**Values of shear modulus, elastic constant C12 and Debye temperature for a set of crystals that contain iron**

Each row of the table is one of 18 crystals that contain iron. The shear modulus, elastic constant C12 and Debye temperature are given for each. The calculations used PET-OMat-S and were run in UPET 0.3.1.

| crystal | structure | shear modulus (GPa) | C12 (GPa) | elastic Debye temperature (K) |
|---|---|---|---|---|
| FeHgSb2 | P-3m1 | 23.93 | 27 | 188.7 |
| Fe4Co3Ni | I4/mmm | 43.95 | 56 | 342.8 |
| TiGa5Fe2 | I4/mmm | 44.74 | 104 | 338.4 |
| SrFeRu2O6 | Fm-3m | 45.65 | 127 | 401.3 |
| Fe2Ni2Pt5Si | P4/mmm | 57.20 | 115 | 274.6 |
| Hf3NbFe8 | P3m1 | 63.18 | 57 | 333.7 |
| GaFe6Si | R-3m | 64.49 | 112 | 423.9 |
| Fe2Co3Pt | P-3m1 | 68.07 | 139 | 361.1 |
| FeCo2Ni | P3m1 | 70.12 | 135 | 423.0 |
| SrFe2PbO6 | P4/mmm | 76.66 | 85 | 479.6 |
| Fe5GeB2 | I4/mcm | 94.39 | 131 | 537.5 |
| ZrFe2Sn | Heusler | 96.79 | 83 | 442.0 |
| Al2FeRh | Heusler | 102.83 | 125 | 545.6 |
| La2AlFeO6 | Fm-3m | 110.06 | 98 | 594.2 |
| MnFeNi3Ir3 | P-4m2 | 110.47 | 126 | 394.4 |
| Fe3RuSi4 | R3 | 117.73 | 128 | 606.7 |
| CrFePt2 | P4/mmm | 138.61 | 73 | 413.1 |
| FeCoB2 | I-4m2 | 146.68 | 202 | 751.8 |

A rough rule holds in this set. A higher shear modulus tends to come with a higher Debye temperature. Treat it as a tendency only. Here is a case that breaks the rule. MnFeNi3Ir3 has a shear modulus of 110.47 GPa, SrFe2PbO6 one of 76.66 GPa. So the shear modulus is higher for MnFeNi3Ir3. Its Debye temperature is 394.4 K, though, and that is lower than 479.6 K for SrFe2PbO6.